Below are 7 crystals of space group I4/mmm that contain aluminium with their density, Young's modulus and elastic constant C12. I computed every value in SevenNet at the SevenNet-l3i5 level.

| crystal | density (g/cm³) | Young's modulus (GPa) | C12 (GPa) |
|---|---|---|---|
| Mg2Al5 | 2.4 | 29.27 | 53.1 |
| Ta3NbAl4 | 9.2 | 83.56 | 164.5 |
| AlNi2 | 6.9 | 157.71 | 154.9 |
| Al4Co2RhRu | 7.1 | 216.14 | 133.4 |
| Y2ScAlN4 | 5.0 | 275.44 | 105.1 |
| YSc2AlN4 | 4.6 | 296.57 | 93.0 |
| AlIr7 | 19.8 | 297.46 | 310.7 |

- Most crystals with a higher density also come out with a higher elastic constant C12.
- This does not hold for Al4Co2RhRu and AlNi2: Al4Co2RhRu has the higher density of the two, 7.1 g/cm³ against 6.9 g/cm³, and still the lower elastic constant C12, 133.4 GPa against 154.9 GPa.
- The elastic constant C12 is highest for AlIr7, at 310.7 GPa, and lowest for Mg2Al5, at 53.1 GPa.

These results do not establish that all of the crystals can be produced. Some of them have so far only been described on paper.